The mean nearest-neighbour distance and density of crystals of space group P-3m1 that contain nitrogen

We calculated the mean nearest-neighbour distance and density of 11 crystals of space group P-3m1 that contain nitrogen. The calculations used r2SCAN and were run in VASP.

| crystal | mean nearest-neighbour distance (Å) | density (g/cm³) |
|---|---|---|
| In2PN | 2.498 | 6.794 |
| SrCa2N2 | 2.487 | 3.499 |
| Ti4V2CN | 2.271 | 5.084 |
| Ta2CN | 2.196 | 14.782 |
| Ti4Ta2CN | 2.318 | 8.537 |
| Hf6CN5 | 2.256 | 13.697 |
| Ti4Nb2CN | 2.315 | 5.916 |
| Nb2MoN3 | 2.184 | 8.503 |
| Mg2ZnN2 | 2.117 | 4.201 |
| NbMo3N4 | 2.183 | 8.887 |
| YSc3Al2N6 | 2.193 | 4.593 |

At the top of the range in mean nearest-neighbour distance is In2PN, with 2.498 Å. At the bottom is Mg2ZnN2, with 2.117 Å. In this table, the mean nearest-neighbour distance and the density show no clear relation.